Crystals of two elements and their calculated mean nearest-neighbour distance and minimum optical phonon frequency

The table below lists the mean nearest-neighbour distance and minimum optical phonon frequency of 8 crystals of two elements, all calculated with SevenNet-l3i5+D3(BJ) in SevenNet.

| crystal | structure | mean nearest-neighbour distance (Å) | min. optical phonon at Γ (cm⁻¹) |
|---|---|---|---|
| InSe | P-6m2 | 2.66 | 17.1 |
| BaCl2 | P-62m | 3.15 | 37.5 |
| S3Cl2 | P2_1/c | 2.11 | 41.5 |
| MgS | P6_3mc | 2.44 | 44.3 |
| Sn3N4 | P6_3/m | 2.04 | 57.3 |
| AlAs | wurtzite | 2.45 | 72.5 |
| Sc2O3 | R3m | 2.05 | 126.4 |
| LiN3 | R-3m | 1.44 | 130.3 |

The mean nearest-neighbour distance is largest for BaCl2, at 3.15 Å, and smallest for LiN3, at 1.44 Å. If we compare two crystals, the one with the larger mean nearest-neighbour distance will in most cases have the lower minimum optical phonon frequency.

AlAs and S3Cl2 go against this. Although AlAs has the larger mean nearest-neighbour distance of the two (2.45 Å and 2.11 Å), its minimum optical phonon frequency of 72.5 cm⁻¹ is higher than the 41.5 cm⁻¹ of S3Cl2. The mean nearest-neighbour distance hardly differs between Sn3N4 (2.04 Å) and Sc2O3 (2.05 Å). Their minimum optical phonon frequencies, however, are quite different, 57.3 cm⁻¹ against 126.4 cm⁻¹.